### Calculated net spin moments per atom of crystals of space group R3m

For 11 crystals of space group R3m, the table reports net spin moments per atom as obtained from calculations with PBEsol. These calculations were carried out in VASP 6.6.1. Before these calculations, all structures had been relaxed with PBE. The mean atomic mass requires no calculation beyond the formula of each crystal.

```
crystal,net moment per atom (μB),mean atomic mass (u)
CoNi3N,0.1,50
Al3CoN,0.1,31
K2ReBr3Cl3,0.3,68
VBiO3,0.4,62
Al3Fe3Se4O4,0.7,45
Al3Fe3Te4O4,0.7,59
Co3Ni2Pd2,1.0,72
MnZnSe2,1.2,70
FeCoNiPt,1.3,92
MnFe2Co2NiPdPt,1.7,81
Mn2Fe2Co2PdPt,2.1,80
```

The mean net spin moment per atom is 1.7 μB over the 3 crystals that contain platinum. Over all other crystals it is 0.6 μB. Where the net spin moment per atom is larger, the mean atomic mass is usually higher as well. A counterexample is found in Al3Fe3Se4O4 and K2ReBr3Cl3. With 0.7 μB against 0.3 μB, Al3Fe3Se4O4 has the larger net spin moment per atom. With 45 u against 68 u, its mean atomic mass is still lower than that of K2ReBr3Cl3. Whether every crystal listed here can be synthesised is not settled by such calculations. Some are known only from theory.